## Results for crystals of space group Amm2: density, formation energy and mean nearest-neighbour distance

Below are 11 crystals of space group Amm2 with their density, formation energy and mean nearest-neighbour distance. All values come from PBEsol calculations run in the unnamed plane-wave code.

| crystal | density (g/cm³) | formation energy (eV/atom) | mean nearest-neighbour distance (Å) |
|---|---|---|---|
| Ta2V3CN4 | 10.258 | −1.06 | 2.112 |
| Ni2CuAg3Sn2 | 9.897 | 0.04 | 2.703 |
| ZrHf2TaO8 | 9.677 | −3.22 | 2.055 |
| ZrHfPb2O6 | 9.040 | −2.55 | 2.093 |
| Mn5FeSn2 | 8.963 | 0.09 | 2.482 |
| Ba4Co2Cu4Se3SO4 | 6.720 | −1.32 | 2.310 |
| TiFeNiO5 | 4.908 | −1.76 | 1.866 |
| Mg6AuSb | 4.497 | −0.20 | 2.875 |
| Mg6AgSb | 3.628 | −0.10 | 2.953 |
| Mg6CuSb | 3.274 | −0.02 | 2.852 |
| KZr2AlO6 | 3.175 | −2.84 | 1.961 |

The formation energy is highest for Mn5FeSn2 and lowest for ZrHf2TaO8, with values of 0.09 eV/atom and −3.22 eV/atom. Crystals with a higher formation energy mostly have a larger mean nearest-neighbour distance as well. Compare Mn5FeSn2 and Mg6AuSb: the formation energy of Mn5FeSn2 is higher (0.09 eV/atom against −0.20 eV/atom), while its mean nearest-neighbour distance of 2.482 Å is smaller than the 2.875 Å of Mg6AuSb. The 3 crystals that contain zirconium have a mean formation energy of −2.87 eV/atom, the others one of −0.54 eV/atom.